### Comparing crystals that contain lutetium by Poisson's ratio, Young's modulus and elastic constant C12

In this example, GPAW 26.7.0 and PBEsol were used to calculate the Poisson's ratio, Young's modulus and elastic constant C12 for 13 crystals that contain lutetium, and the results are collected in the table below. The mean atomic mass in the table is not a calculated result. It follows directly from the chemical formula.

```
crystal      structure  Poisson's ratio  Young's modulus (GPa)  C12 (GPa)  mean atomic mass (u)
LuBO3             R-3c            0.315                  174.2     128.61                  46.8
Lu2Si2O7         Fd-3m            0.253                  363.9     139.80                  47.1
LuYO3             P3m1            0.358                  133.9     155.29                  62.4
LaLuO3            P3m1            0.394                   86.3     153.79                  72.4
Lu2CdS4         spinel            0.348                   65.9      61.58                  84.4
LuBSe3            R-3c            0.323                   64.6      55.27                  84.5
LuNiP     half-Heusler            0.314                  146.9      85.80                  88.2
LuYCu2         Heusler            0.287                  105.6      57.68                  97.7
LuIn2Si         P4/mmm            0.309                   86.9      56.34                 108.2
LuZnSn    half-Heusler            0.325                   72.5      43.72                 119.7
Lu2MgIn        Heusler            0.294                   75.8      55.81                 122.3
Lu3InP           Pm-3m            0.238                  114.2      11.03                 134.1
LuYAgOs          F-43m            0.328                  121.0      93.29                 140.5
```

A quick scan shows that the elastic constant C12 ranges from 11.03 GPa for Lu3InP up to 155.29 GPa for LuYO3. One trend stands out: when the elastic constant C12 is higher, the mean atomic mass is in most cases lower. Exceptions do occur, such as LuYAgOs compared with LuBSe3. With 93.29 GPa against 55.27 GPa, LuYAgOs has the higher elastic constant C12, but its mean atomic mass (140.5 u) is higher than that of LuBSe3 (84.5 u).